**Calculated distance to the site's neighbours, substitution energy and change in volume per atom of point defects in crystals that contain tin**

The following table gives the calculated distance to the site's neighbours, substitution energy and change in volume per atom for each of 18 point defects in crystals that contain tin. All values were obtained with PET-OMat-S in UPET.

<table>
<tr><th>crystal</th><th>crystal structure</th><th>defect</th><th>mean distance to neighbours (Å)</th><th>substitution energy (eV)</th><th>change in volume (%)</th></tr>
<tr><td>Si3Ge2SnN8</td><td>Pm</td><td>Sb-doped, cell of 28 atoms</td><td>2.003</td><td>2.9</td><td>2.782</td></tr>
<tr><td>ZnCdSnO4</td><td>Pmma</td><td>Bi-doped, cell of 28 atoms</td><td>2.281</td><td>2.2</td><td>2.060</td></tr>
<tr><td>Ge2Sn</td><td>P-3m1</td><td>Bi-doped, cell of 24 atoms</td><td>2.866</td><td>0.4</td><td>1.582</td></tr>
<tr><td>CdCu2SnTe4</td><td>I-42m</td><td>Ag-doped, cell of 32 atoms</td><td>2.773</td><td>0.0</td><td>1.445</td></tr>
<tr><td>TiNiSn</td><td>half-Heusler</td><td>Zr-doped, cell of 24 atoms</td><td>2.620</td><td>-0.3</td><td>1.330</td></tr>
<tr><td>Si4Ge5Sn</td><td>Cm</td><td>Ga-doped, cell of 30 atoms</td><td>2.471</td><td>0.0</td><td>0.563</td></tr>
<tr><td>Si3Sn</td><td>R3m</td><td>Ge-doped, cell of 28 atoms</td><td>2.551</td><td>-0.1</td><td>0.557</td></tr>
<tr><td>Cd2Sn2AsP3</td><td>C2</td><td>In-doped, cell of 32 atoms</td><td>2.633</td><td>0.0</td><td>0.465</td></tr>
<tr><td>Si5Ge8Sn3</td><td>Pmm2</td><td>Ga-doped, cell of 32 atoms</td><td>2.480</td><td>-0.2</td><td>0.412</td></tr>
<tr><td>Ge2Sn4Te3Se3</td><td>Pm</td><td>Bi-doped, cell of 24 atoms</td><td>3.098</td><td>1.0</td><td>0.357</td></tr>
<tr><td>Ge2SnTe2Se</td><td>Cm</td><td>Bi-doped, cell of 24 atoms</td><td>3.094</td><td>1.0</td><td>0.189</td></tr>
<tr><td>ZrHf2SnO8</td><td>Pmmm</td><td>Nb-doped, cell of 24 atoms</td><td>2.061</td><td>3.5</td><td>-0.411</td></tr>
<tr><td>Ge2SnC</td><td>R3m</td><td>Si-doped, cell of 28 atoms</td><td>2.426</td><td>0.0</td><td>-0.560</td></tr>
<tr><td>GeSn</td><td>zinc blende</td><td>Al-doped, cell of 32 atoms</td><td>2.524</td><td>0.0</td><td>-1.485</td></tr>
<tr><td>NiCu2SnSe4</td><td>I-4</td><td>Al-doped, cell of 32 atoms</td><td>2.441</td><td>-1.0</td><td>-1.805</td></tr>
<tr><td>Au5Sn</td><td>R32</td><td>Re-doped, cell of 24 atoms</td><td>2.897</td><td>2.8</td><td>-2.014</td></tr>
<tr><td>Sn3PbSe4</td><td>Pm-3m</td><td>Cu-doped, cell of 32 atoms</td><td>2.873</td><td>1.4</td><td>-2.439</td></tr>
<tr><td>SnS</td><td>Pnma</td><td>Re-doped, cell of 32 atoms</td><td>2.365</td><td>3.2</td><td>-2.586</td></tr>
</table>

No consistent connection between the substitution energy and the distance to the site's neighbours can be discerned in these data.